# Crystals that contain germanium: formation energy, volume per atom and density of states near the Fermi level

The table lists formation energy, volume per atom and density of states near the Fermi level for 15 crystals that contain germanium, calculated with optB88-vdW in SIESTA. Mean atomic mass needs no calculation. The formula fixes it.

| crystal | mean atomic mass (u) | formation energy (eV/atom) | volume per atom (Å³) | DOS within 0.2 eV of the Fermi level (states/eV per atom) |
|---|---|---|---|---|
| Si4Ge2SnC3 (R3m) | 41 | 0.1209 | 15.634 | 0.149 |
| Ti3Co3SiGe2 (P-6) | 55 | -0.6168 | 13.603 | 0.806 |
| TaWSi2Ge2 (P4/mmm) | 94 | -0.0638 | 15.319 | 0.269 |
| Si4Ge2PbC3 (R3m) | 50 | 0.1438 | 15.944 | 0.135 |
| TiVNiGe (Pmn2_1) | 58 | -0.2888 | 13.852 | 1.076 |
| Ga2Ge2Te5 (P-3m1) | 103 | -0.1699 | 28.317 | 0.408 |
| Ni3IrSi3Ge (Pm) | 66 | -0.3976 | 13.527 | 0.292 |
| LiLaZn4Ge4 (P4mm) | 70 | -0.2448 | 19.959 | 0.196 |
| Ni2SiGe (Pmn2_1) | 55 | -0.3203 | 13.191 | 0.286 |
| SrGe2 (I4/mmm) | 78 | -0.3517 | 29.554 | 0.502 |
| TiNiGePb (Pmn2_1) | 97 | -0.1782 | 18.851 | 0.410 |
| Si4GeC3 (P3m1) | 28 | 0.0342 | 13.981 | 0.210 |
| TiNiSiGe (Pmn2_1) | 52 | -0.3189 | 14.371 | 0.432 |
| Ti3Ni3SiGe2 (P-6) | 55 | -0.6546 | 13.847 | 0.641 |
| NaAlGe (P4/nmm) | 41 | -0.2732 | 21.724 | 0.136 |

Where the formation energy is higher, the density of states near the Fermi level is usually lower. Compare TaWSi2Ge2 with NaAlGe: formation energy -0.0638 eV/atom and -0.2732 eV/atom, density of states near the Fermi level 0.269 states/eV per atom and 0.136 states/eV per atom. Here the higher formation energy comes with the higher density of states near the Fermi level. Of all entries, Si4Ge2PbC3 reaches the highest formation energy (0.1438 eV/atom), while Ti3Ni3SiGe2 has the lowest (-0.6546 eV/atom). For the remaining entries the mean formation energy is -0.3232 eV/atom, against 0.0996 eV/atom for the 3 that contain carbon.